# Crystals that contain sulfur: minimum optical phonon frequency, maximum zone-centre phonon frequency without LO shift and volume per atom

This section treats 7 crystals that contain sulfur. The table gives their minimum optical phonon frequency, maximum zone-centre phonon frequency without LO shift and volume per atom, each computed with HISS in the unnamed plane-wave code.

```
crystal          min. optical phonon at Γ (cm⁻¹)  max. phonon at Γ, no LO shift (cm⁻¹)  volume per atom (Å³)
ZnS (P6_3mc)                                35.2                                   356                 19.58
SnS (Pnma)                                  41.3                                   311                 25.25
TiS2 (rutile)                               48.6                                   428                 19.27
TiS2 (P4_2/mnm)                             48.7                                   428                 19.27
AlCuS2 (I-42d)                              84.0                                   455                 18.53
AlCu2BS4 (I-4)                              90.9                                   665                 16.24
GeS2 (I-42d)                               103.4                                   430                 23.95
```

The table shows a general tendency for the maximum zone-centre phonon frequency without LO shift to drop as the volume per atom grows. One exception concerns GeS2 and TiS2 (rutile): GeS2 has the larger volume per atom, 23.95 Å³ compared with 19.27 Å³, but its maximum zone-centre phonon frequency without LO shift, 430 cm⁻¹, is higher than the 428 cm⁻¹ of TiS2 (rutile). SnS shows the largest volume per atom in the table (25.25 Å³), while AlCu2BS4 shows the smallest (16.24 Å³).